# Computed volume per atom and density for a set of crystals that contain gallium

For 10 crystals that contain gallium, the volume per atom and density were calculated with PBE, using VASP. The table collects the results. Mean atomic masses are given by the formula of each crystal and are not results of the calculations.

| crystal | structure | volume per atom (Å³) | mean atomic mass (u) | density (g/cm³) |
|---|---|---|---|---|
| GaInAg2Se4 | I-4 | 27.334 | 89.5 | 5.44 |
| GaInSbP | Pmm2 | 28.106 | 84.3 | 4.98 |
| Ga4Sb3N | Amm2 | 24.857 | 82.3 | 5.50 |
| Ga3Sb2P | Imm2 | 26.651 | 80.6 | 5.02 |
| Ga3As2N | Cm | 19.136 | 62.2 | 5.39 |
| Nb2Al5Ga | C222 | 15.949 | 48.8 | 5.08 |
| Al3GaAs2P2 | R3m | 22.199 | 45.3 | 3.39 |
| GaBPN | Pm | 12.211 | 31.4 | 4.27 |
| Sc2AlGaO6 | Cm | 11.410 | 28.3 | 4.11 |
| Al2GaN3 | R3 | 11.007 | 27.6 | 4.17 |

There is a tendency for the volume per atom to be larger in crystals whose mean atomic mass is higher. GaInAg2Se4 and GaInSbP go against the tendency. With 89.5 u against 84.3 u, the mean atomic mass of GaInAg2Se4 is higher, while its volume per atom, 27.334 Å³, is smaller than that of GaInSbP, 28.106 Å³. For the volume per atom, the mean is 26.538 Å³ over the 3 crystals that contain antimony and 17.035 Å³ over all others.